**Computed density and mean nearest-neighbour distance for crystals that contain niobium**

This table gathers 11 crystals that contain niobium and gives the density and mean nearest-neighbour distance of each, as PET-MAD-S 1.6 predicts them in UPET.

| crystal | structure | density (g/cm³) | mean nearest-neighbour distance (Å) |
|---|---|---|---|
| TiNbN2 | C2/m | 6.905 | 2.13 |
| Zr2NbO6 | Immm | 6.397 | 2.17 |
| Nb3VN4 | R-3m | 7.810 | 2.16 |
| La3NbO7 | Cmcm | 6.312 | 2.16 |
| TaNbP2 | Pmm2 | 8.791 | 2.54 |
| Ba2NbInO6 | Fm-3m | 6.697 | 2.20 |
| Nb2CN | Imm2 | 7.815 | 2.23 |
| NbSi2 | P6_422 | 5.701 | 2.57 |
| NbAs2 | I4/mmm | 7.953 | 2.75 |
| Sr3Nb2S7 | C2/m | 3.927 | 2.59 |
| Nb2VC3 | Immm | 7.135 | 2.17 |

This set of crystals reveals no clear connection between the density and the mean nearest-neighbour distance. Compare Nb2CN and NbAs2: almost equal in density (7.815 g/cm³ and 7.953 g/cm³), they part ways in mean nearest-neighbour distance (2.23 Å and 2.75 Å).